## Antimony-doped crystals and their calculated change in volume per atom and maximum gap near the Fermi level

Using CP2K 2026.2 with LDA, we computed the change in volume per atom and maximum gap near the Fermi level of 7 antimony-doped crystals, and the table reports the results.

```
crystal  crystal structure                      defect  change in volume (%)  max. gap near the Fermi level (eV)
Si3Ge2                  Cm  Sb-doped, cell of 30 atoms                 1.652                                0.42
SiGe              wurtzite  Sb-doped, cell of 36 atoms                 1.701                                0.32
MgGeP2               I-42d  Sb-doped, cell of 32 atoms                 2.270                                1.03
ZnSiP2               I-42d  Sb-doped, cell of 32 atoms                 2.518                                0.85
Mg2Ge         antifluorite  Sb-doped, cell of 24 atoms                 2.659                                0.27
SiC            zinc blende  Sb-doped, cell of 32 atoms                 2.704                                1.36
SiGe6                   Cm  Sb-doped, cell of 28 atoms                 2.795                                0.27
```

The change in volume per atom does not follow the maximum gap near the Fermi level in any evident way here. Of all entries, Sb-doped SiGe6 shows the largest change in volume per atom and Sb-doped Si3Ge2 the smallest, at 2.795 % and 1.652 % respectively.